Below are 8 crystals that contain tantalum with their density of states near the Fermi level and volume per atom. Every value comes from an r2SCAN+SOC calculation in the unnamed plane-wave code.

| crystal | structure | DOS within 0.2 eV of the Fermi level (states/eV per atom) | volume per atom (Å³) |
|---|---|---|---|
| TaAl2 | P6_222 | 0.59 | 16.574 |
| Zr2TaGe2 | P4/mbm | 0.40 | 18.361 |
| HfTaC2 | R-3m | 0.27 | 11.703 |
| Ta2Al3Pt | R-3m | 0.43 | 15.416 |
| TaNb3 | Fm-3m | 1.43 | 18.022 |
| TaNbN2 | Pmma | 0.16 | 10.619 |
| Ta2AlW | P4_2/mmc | 1.09 | 16.600 |
| BaNaTa2O6 | P4/mmm | 0.17 | 13.023 |

There is a tendency for the density of states near the Fermi level to be higher in crystals whose volume per atom is larger. Zr2TaGe2 and TaAl2 go against the tendency. With 18.361 Å³ against 16.574 Å³, the volume per atom of Zr2TaGe2 is larger, while its density of states near the Fermi level, 0.40 states/eV per atom, is lower than that of TaAl2, 0.59 states/eV per atom. TaNb3 has the highest density of states near the Fermi level in the table, 1.43 states/eV per atom, and TaNbN2 has the lowest, at 0.16 states/eV per atom.